The table lists minimum optical phonon frequency and Drude plasma energy for 12 crystals of space group P4mm that contain copper, all calculated with PBEsol in VASP 6.6.1.

```
crystal    min. optical phonon at Γ (cm⁻¹)  Drude plasma energy (eV)
NiCu2Ag                                115                     5.902
CuPtIrRu                               100                     5.892
TaAl3Cu2                                61                     5.643
NiCuIrRu                               136                     5.154
NiCu2Ir                                115                     5.099
Al3CuPtRh                               83                     5.025
NbAlCoCu                               152                     4.689
Nb2CuRu                                148                     4.355
AlCuIrRu                               155                     4.274
Ti2CuRu                                153                     4.104
Ta2CuRu                                136                     3.956
Ti2AlCu                                155                     3.543
```

Set side by side, Drude plasma energy and minimum optical phonon frequency mostly run against each other, a higher Drude plasma energy going with a lower minimum optical phonon frequency. Not every pair follows the tendency. The Drude plasma energy of NiCu2Ag is higher than that of Al3CuPtRh (5.902 eV versus 5.025 eV), while its minimum optical phonon frequency of 115 cm⁻¹ is higher than the 83 cm⁻¹ of Al3CuPtRh. Mean Drude plasma energy: 5.385 eV for the 3 crystals that contain nickel, 4.609 eV for all others.